For 10 crystals of space group F-43m that contain oxygen, the table gives the formation energy, maximum zone-centre phonon frequency without LO shift, minimum optical phonon frequency and lattice parameter a as calculated with MACE-MPA-0 in MACE 0.3.16.

| crystal | formation energy (eV/atom) | max. phonon at Γ, no LO shift (cm⁻¹) | min. optical phonon at Γ (cm⁻¹) | a (Å) |
|---|---|---|---|---|
| BaSiSO6 | −1.38 | 580.37 | −396 | 7.366 |
| LaAgPbTeO6 | −1.51 | 664.82 | −245 | 8.364 |
| MgZnIn4O8 | −1.85 | 561.96 | 75 | 9.039 |
| CaLiNbSnO6 | −2.36 | 856.92 | −250 | 8.053 |
| CaZrSnPbO6 | −2.40 | 791.38 | −204 | 8.277 |
| TiGeO4 | −2.46 | 934.00 | −74 | 8.216 |
| KLaHfPbO6 | −2.47 | 773.58 | −247 | 8.379 |
| BaSrZrPbO6 | −2.59 | 737.60 | −161 | 8.537 |
| MgAl4PbO8 | −2.66 | 781.03 | 139 | 8.513 |
| BaSrHfPbO6 | −2.66 | 748.15 | −153 | 8.476 |

Highest value of lattice parameter a: MgZnIn4O8, 9.039 Å. Lowest value: BaSiSO6, 7.366 Å. Crystals with a larger lattice parameter a mostly have a higher minimum optical phonon frequency as well. KLaHfPbO6 and TiGeO4 run against this tendency. KLaHfPbO6 has the larger lattice parameter a, 8.379 Å against 8.216 Å, but its minimum optical phonon frequency, −247 cm⁻¹, is lower than the −74 cm⁻¹ of TiGeO4.

Negative values in the phonon table are to be read as imaginary frequencies. They indicate that this form of the structure is not stable.